Calculated Young's modulus and density for crystals that contain selenium

The Young's modulus and density of 7 crystals that contain selenium, calculated at the r2SCAN level with VASP, are listed in the table. Mean atomic masses were obtained from the formulae rather than from the calculations.

| crystal | mean atomic mass (u) | Young's modulus (GPa) | density (g/cm³) |
|---|---|---|---|
| HgSe (zinc blende) | 140 | 37.5 | 7.8 |
| Cd2TeSe (R3m) | 108 | 39.7 | 5.6 |
| Cd4Te2SeS (Pm) | 102 | 40.3 | 5.5 |
| Cd4TeSe3 (Pmm2) | 102 | 40.8 | 5.6 |
| MgCd3Se2S2 (R3m) | 73 | 45.7 | 4.6 |
| CaMgSe2 (P4/mmm) | 56 | 96.0 | 3.9 |
| VSe (Cmcm) | 65 | 129.0 | 5.8 |

Crystals with a higher Young's modulus tend to show a lower mean atomic mass. This tendency is not followed by VSe and CaMgSe2. Although the Young's modulus of VSe is higher (129.0 GPa against 96.0 GPa), its mean atomic mass of 65 u is higher than the 56 u of CaMgSe2.

The upper end of the Young's modulus range is occupied by VSe (129.0 GPa) and the lower end by HgSe (37.5 GPa). The mean Young's modulus is 41.6 GPa for the 4 members that contain cadmium and 87.5 GPa for the remainder of the set.